In this exercise we work with 17 films that contain carbon, whose density of states near the Fermi level and mean nearest-neighbour distance were computed at the r2SCAN level in VASP.

```
crystal          crystal structure    film  DOS within 0.2 eV of the Fermi level (states/eV per atom)  mean nearest-neighbour distance (Å)
YNiC2(010)                    Amm2   9.0 Å                                                       0.40                               1.7943
LuNi2B2C(100)               I4/mmm   6.9 Å                                                       0.48                               1.8172
ScBC(11-20)               P6_3/mmc   5.8 Å                                                       0.38                               1.8904
NbSiC2(11-20)                  R3m   9.6 Å                                                       0.28                               1.9066
Zn2C(001)                 P4_2/mnm   4.9 Å                                                       0.51                               1.9255
HfTi2CN2(10-10)              P-3m1   5.4 Å                                                       0.46                               1.9662
Ti4CN3(11-20)                 R-3m   6.0 Å                                                       0.53                               2.0066
Ti3CN2(100)                   C2/m   4.5 Å                                                       0.40                               2.0696
WMoC(100)                   Pca2_1  12.1 Å                                                       0.55                               2.0808
Ti2WMoC4(010)                 C2/m   7.6 Å                                                       0.48                               2.0838
Nb2VCN2(001)                I4/mmm  20.0 Å                                                       0.52                               2.0931
V2SiC(11-20)                  R-3m   8.6 Å                                                       0.66                               2.1176
Nb2C(11-20)              CdI2 type   7.8 Å                                                       0.56                               2.1178
Ta2NbC3(001)                  Cmcm   4.4 Å                                                       0.32                               2.1429
NbC(001)                 rock salt   6.7 Å                                                       0.36                               2.1664
HfNbC2(110)                 P4/mmm   4.5 Å                                                       0.29                               2.1875
Hf3Ti2C5(010)                 Immm   9.0 Å                                                       0.16                               2.2031
```

Reading down the column, Hf3Ti2C5(010) has the largest mean nearest-neighbour distance, 2.2031 Å, and YNiC2(010) the smallest, 1.7943 Å. Plotted against each other, density of states near the Fermi level and mean nearest-neighbour distance would show no clear trend in this table.